The table below lists the net spin moment per atom and work function of 12 films that contain ruthenium, all calculated with PBEsol in VASP.

\begin{tabular}{lrrrr}
\hline
crystal & crystal structure & film & net moment per atom (μB) & work function (eV) \\
\hline
Co5Ru(100) & C2/m & 18.3 Å & 1.3 & 5.10 \\
NiCuRu(010) & Imm2 & 3.6 Å & 0.5 & 5.09 \\
Fe2RuPb(110) & Heusler & 8.7 Å & 1.5 & 4.38 \\
Fe3Co5Ru2(010) & – & 10 Å, Ru at the surface & 1.8 & 5.15 \\
CoRuSiGe(001) & P2\_1 & 4.7 Å & 0.3 & 4.83 \\
CaRuO3(100) & Pnma & 11.1 Å & 0.3 & 4.62 \\
Al6Co2NiRu3(10-10) & P-3m1 & 7.1 Å & 0.1 & 4.60 \\
TiAl2Ru2(001) & – & 14 Å, Ti at the surface & 0.1 & 3.70 \\
Mn2PtRuP2(100) & Pmn2\_1 & 5.4 Å & 1.1 & 4.71 \\
TiRuO4(100) & Cmmm & 9.7 Å & 0.1 & 5.81 \\
CoNiPtRu(110) & P4mm & 7.4 Å & 0.3 & 5.18 \\
FeRu4(10-10) & – & 12 Å, Fe at the surface & 0.4 & 4.87 \\
\hline
\end{tabular}

There is no obvious link between net spin moment per atom and work function among these crystals. Of all entries, TiRuO4(100) has the largest work function at 5.81 eV, and TiAl2Ru2(001) has the smallest work function at 3.70 eV.